### Calculated minimum direct gap and electron affinity of single layers

Shown below are 13 single layers with their minimum direct gap and electron affinity. All values were calculated with PBE using Quantum ESPRESSO 7.5. The crystal structures had been relaxed with PBEsol before these calculations.

```
crystal   minimum direct gap (eV)  electron affinity (eV)
RbI                           4.0                     1.6
MgO                           3.6                     1.7
CaZnBr4                       3.5                     3.8
ZnCdBr4                       3.5                     3.5
GeIBr                         2.7                     3.9
ZnHgBr4                       2.1                     4.7
P2Se3                         2.0                     3.6
GeSnPCl                       1.3                     4.4
PbBi2Te4                      1.3                     4.3
Sc2GeTe4                      1.1                     4.5
BiSbTe3                       1.0                     4.3
SnBi2Te4                      0.9                     4.3
NiRuCl6                       0.4                     5.8
```

The largest electron affinity in the table belongs to NiRuCl6 (5.8 eV), the smallest to RbI (1.6 eV). The minimum direct gap and the electron affinity broadly move in opposite directions: where the minimum direct gap is larger, the electron affinity is mostly smaller. ZnHgBr4 and BiSbTe3 go against this tendency. The minimum direct gap of ZnHgBr4 is larger (2.1 eV against 1.0 eV), while its electron affinity is larger: 4.7 eV against 4.3 eV.